The table lists the calculated effective electron mass and minimum direct gap of 16 crystals that contain nitrogen, obtained with PBE+D3 in CP2K. The structures had been relaxed with PBE before these calculations. The mean atomic mass is not computed but derived from the chemical formula.

```
crystal            mean atomic mass (u)  electron mass (mₑ)  minimum direct gap (eV)
Si5GeN8 (I-4)                     23.22               0.797                     3.73
Ge2N2O (Cmc2_1)                   37.85               0.324                     2.77
AlGa5N6 (R3)                      38.30               0.188                     2.09
Si3Ge3N8 (Imm2)                   29.59               0.365                     2.05
AlGa5N6 (Cm)                      38.30               0.184                     2.03
Al3Ga2InN6 (Cm)                   34.94               0.227                     2.02
Si3GeSn2N8 (Pm)                   36.17               0.323                     1.98
Ge2SiN4 (R3m)                     32.77               0.369                     1.87
Al2InN3 (Cm)                      35.13               0.221                     1.83
Al2Ga3InN6 (Cm)                   38.50               0.182                     1.62
SiGe3Sn2N8 (C2)                   42.53               0.183                     1.27
Al6GaAs6N (Imm2)                  49.65               0.110                     0.95
Al2GaIn3N6 (Cm)                   46.02               0.126                     0.84
AlGaInN3 (P3m1)                   42.26               0.126                     0.77
AlGa4In3N8 (Pm)                   47.65               0.090                     0.64
AlGa3In2N6 (P3m1)                 45.82               0.104                     0.50
```

A higher mean atomic mass mostly goes with a smaller effective electron mass. Against this tendency, Ge2N2O has a higher mean atomic mass than Al3Ga2InN6 (37.85 u and 34.94 u) and still a larger effective electron mass (0.324 mₑ and 0.227 mₑ). For the 6 crystals that contain germanium, the mean effective electron mass is 0.394 mₑ, compared with 0.156 mₑ for the rest.